### Table of minimum optical phonon frequency, net spin moment per atom and Fermi velocity for crystals that contain copper

Calculations with PBEsol in the unnamed code give the minimum optical phonon frequency, net spin moment per atom and Fermi velocity of the 7 crystals that contain copper listed below.

| crystal | min. optical phonon at Γ (cm⁻¹) | net moment per atom (μB) | mean Fermi velocity (×10⁵ m/s) |
|---|---|---|---|
| MgCuO2 (P-6m2) | 209.09 | 0.093 | 2.8 |
| MnCu2 (Immm) | 185.25 | 1.223 | 5.4 |
| NiCuO2 (R-3m) | 141.85 | 0.241 | 2.2 |
| TiTaCu2 (P4/mmm) | 117.22 | 0.092 | 2.1 |
| CuAg2Rh (P4/mmm) | 93.97 | 0.099 | 3.8 |
| CoCu3 (R-3m) | 88.84 | 0.379 | 4.2 |
| TiNiCuW (F-43m) | 58.40 | 0.108 | 2.1 |

As a rule, though not without exceptions, a larger net spin moment per atom goes with a higher Fermi velocity in this table. NiCuO2 and CuAg2Rh go against the tendency. With 0.241 μB against 0.099 μB, the net spin moment per atom of NiCuO2 is larger, while its Fermi velocity, 2.2 ×10⁵ m/s, is lower than that of CuAg2Rh, 3.8 ×10⁵ m/s.